## The elastic constant C44 and maximum zone-centre phonon frequency without LO shift of elemental crystals

Listed here are 11 elemental crystals with their elastic constant C44 and maximum zone-centre phonon frequency without LO shift, all calculated with MEAM using LAMMPS.

```
crystal  structure  C44 (GPa)  max. phonon at Γ, no LO shift (cm⁻¹)
Li             hcp          4                                252.27
Li            R-3m          4                                227.31
Mg             hcp         17                                247.83
Pd             hcp         40                                190.56
Pd        P6_3/mmc         42                                194.08
Co             hcp         69                                268.70
Ni             hcp         75                                308.55
Si         diamond         79                                514.30
Pd           Fd-3m         92                                347.05
Co           Fd-3m         99                                424.36
C          diamond        458                                739.92
```

The values of maximum zone-centre phonon frequency without LO shift span the interval between Pd (hcp), with 190.56 cm⁻¹, and C, with 739.92 cm⁻¹. Where the maximum zone-centre phonon frequency without LO shift is higher, the elastic constant C44 is generally higher too.

The tendency does not hold for Li (hcp) and Pd (P6_3/mmc). Here the crystal with the higher maximum zone-centre phonon frequency without LO shift, Li (hcp) (252.27 cm⁻¹ against 194.08 cm⁻¹), has the lower elastic constant C44 (4 GPa against 42 GPa). Another exception is found for Li (R-3m) and Pd (hcp). Of the two, Li (R-3m) has the higher maximum zone-centre phonon frequency without LO shift, at 227.31 cm⁻¹ against 190.56 cm⁻¹, but its elastic constant C44 (4 GPa) is lower than that of Pd (hcp) (40 GPa).